Computed band gaps for a set of crystals that contain rubidium

The table below lists the band gaps of 10 crystals that contain rubidium, as calculated with r2SCAN in Quantum ESPRESSO 7.5. The geometries were taken from an earlier relaxation with PBEsol. Unlike the other columns, the mean atomic mass is obtained directly from the composition.

<table>
<tr><th>crystal</th><th>mean atomic mass (u)</th><th>band gap (eV)</th></tr>
<tr><td>RbLi3I4 (Pm-3m)</td><td>76.74</td><td>4.18</td></tr>
<tr><td>RbN3 (P4/mmm)</td><td>31.87</td><td>4.17</td></tr>
<tr><td>RbAlH8N4 (P4/n)</td><td>12.61</td><td>3.81</td></tr>
<tr><td>Rb2S (antifluorite)</td><td>67.67</td><td>2.36</td></tr>
<tr><td>RbLiS2 (P3m1)</td><td>39.13</td><td>1.75</td></tr>
<tr><td>Rb2PdBr4 (P4/mmm)</td><td>85.28</td><td>1.55</td></tr>
<tr><td>Cs2Rb2CuIrC4 (P3m1)</td><td>74.06</td><td>0.90</td></tr>
<tr><td>Rb3Y2P3 (R-3m)</td><td>65.89</td><td>0.00</td></tr>
<tr><td>RbC8 (P6/mmm)</td><td>20.17</td><td>0.00</td></tr>
<tr><td>RbZnH3 (cubic perovskite)</td><td>30.77</td><td>0.00</td></tr>
</table>

The mean atomic masses and band gaps in the table show no consistent connection.